The table below gives the gap between filled and empty levels and maximum atomic spin moment of 16 point defects in crystals that contain oxygen, calculated with vdW-DF2 in SIESTA 5.4.2. The calculations used crystal structures that had previously been relaxed with r2SCAN.

<table>
<tr><th>crystal</th><th>crystal structure</th><th>defect</th><th>gap between filled and empty levels (eV)</th><th>max. spin moment of an atom (μB)</th></tr>
<tr><td>Rb3NbO8</td><td>I-42m</td><td>F-doped, cell of 24 atoms</td><td>0.691</td><td>0.3</td></tr>
<tr><td>NiMoO4</td><td>P2/c</td><td>F-doped, cell of 24 atoms</td><td>0.000</td><td>1.4</td></tr>
<tr><td>Ba2ZrTiO6</td><td>Fm-3m</td><td>N-doped, cell of 40 atoms</td><td>0.000</td><td>0.7</td></tr>
<tr><td>Mg5ZnO6</td><td>C2/m</td><td>N-doped, cell of 24 atoms</td><td>0.000</td><td>0.5</td></tr>
<tr><td>MgCdSn2O6</td><td>R3</td><td>V-doped, cell of 40 atoms</td><td>0.108</td><td>0.9</td></tr>
<tr><td>MoO3</td><td>P2_1/c</td><td>Lu-doped, cell of 32 atoms</td><td>0.390</td><td>0.8</td></tr>
<tr><td>MgScGaO4</td><td>Imma</td><td>Mg vacancy, cell of 27 atoms</td><td>0.179</td><td>0.5</td></tr>
<tr><td>SiGe3O8</td><td>C2</td><td>16.7% Bi</td><td>0.462</td><td>0.3</td></tr>
<tr><td>LaNbO4</td><td>I4_1/a</td><td>Re-doped, cell of 48 atoms</td><td>0.521</td><td>1.2</td></tr>
<tr><td>YScSiO5</td><td>C2</td><td>Y interstitial, cell of 33 atoms</td><td>0.139</td><td>0.5</td></tr>
<tr><td>MoO2</td><td>fluorite</td><td>P-doped, cell of 48 atoms</td><td>0.000</td><td>1.7</td></tr>
<tr><td>TaNbO5</td><td>Pm</td><td>N-doped, cell of 28 atoms</td><td>0.795</td><td>0.8</td></tr>
<tr><td>In2Si2O7</td><td>C2/m</td><td>Pb-doped, cell of 33 atoms</td><td>0.091</td><td>0.2</td></tr>
<tr><td>InHO2</td><td>Pmn2_1</td><td>F interstitial, cell of 33 atoms</td><td>0.643</td><td>0.3</td></tr>
<tr><td>NbInO4</td><td>P2/c</td><td>Cd-doped, cell of 24 atoms</td><td>0.000</td><td>0.1</td></tr>
<tr><td>LiLa2FeO6</td><td>R-3</td><td>O interstitial, cell of 41 atoms</td><td>0.626</td><td>2.3</td></tr>
</table>

The maximum atomic spin moment does not follow the gap between filled and empty levels in any clear way here.